The table below lists the minimum direct gaps of 16 crystals that contain molybdenum, calculated with LDA in Quantum ESPRESSO. Structural relaxation was carried out separately, with r2SCAN+rVV10, prior to these calculations. The mean atomic mass follows from the formula alone and was not calculated.

\begin{tabular}{lrr}
\hline
crystal & mean atomic mass (u) & minimum direct gap (eV) \\
\hline
WMo3S8 (Imm2) & 60.7 & 1.53 \\
W2MoS6 (P3m1) & 72.9 & 1.50 \\
MoSe2 (R3m) & 84.6 & 1.47 \\
MoSe2 (P-6m2) & 84.6 & 1.41 \\
MoSe2 (P6\_3/mmc) & 84.6 & 1.39 \\
MoTeSe (P6\_3mc) & 100.8 & 1.21 \\
W2MoO6 (P3m1) & 62.2 & 1.16 \\
WMo3Se8 (Pmm2) & 92.0 & 1.15 \\
MoTe2 (R3m) & 117.0 & 1.07 \\
MoTe2 (P6\_3mc) & 117.0 & 1.02 \\
MoTe2 (P-6m2) & 117.0 & 1.02 \\
MoTe2 (P6\_3/mmc) & 117.0 & 1.00 \\
WMo3Te8 (Imm2) & 124.4 & 0.94 \\
W2MoTe6 (P3m1) & 136.6 & 0.93 \\
W3MoTe8 (Imm2) & 139.0 & 0.92 \\
Mo2TeS3 (P3m1) & 69.3 & 0.89 \\
\hline
\end{tabular}

Crystals with a higher mean atomic mass tend to have a smaller minimum direct gap, although the trend is not strict. One departure from the trend: MoTe2 (R3m) has a higher mean atomic mass than Mo2TeS3 (117.0 u versus 69.3 u), while its minimum direct gap is larger (1.07 eV versus 0.89 eV).